### Crystals of space group P-3m1: band gaps

We calculated the band gaps of 7 crystals of space group P-3m1 with LDA. The calculations were run in GPAW 26.7.0 with local orbitals. The results are in the table. The structures used here come from an earlier relaxation with r2SCAN+rVV10. The mean atomic mass is fixed by the formula. The calculations do not change it.

| crystal | mean atomic mass (u) | band gap (eV) |
|---|---|---|
| Al2Ge2S5 | 39.95 | 0.000 |
| Ga2Ge2S5 | 49.45 | 0.000 |
| In2Ge2S5 | 59.47 | 0.368 |
| TiMo2Se4S2 | 68.86 | 0.000 |
| Ge2Sb2Se5 | 87.07 | 0.153 |
| Sc4GeTe6S | 87.51 | 0.187 |
| GeBi4Te6S | 142.18 | 0.435 |

There is a trend in the table. Crystals with a higher mean atomic mass tend to have a larger band gap. Ge2Sb2Se5 does not fit the trend when compared with In2Ge2S5. It has the higher mean atomic mass of the two (87.07 u and 59.47 u). However, its band gap is smaller (0.153 eV and 0.368 eV). With LDA, the calculated band gap is usually smaller than the measured one.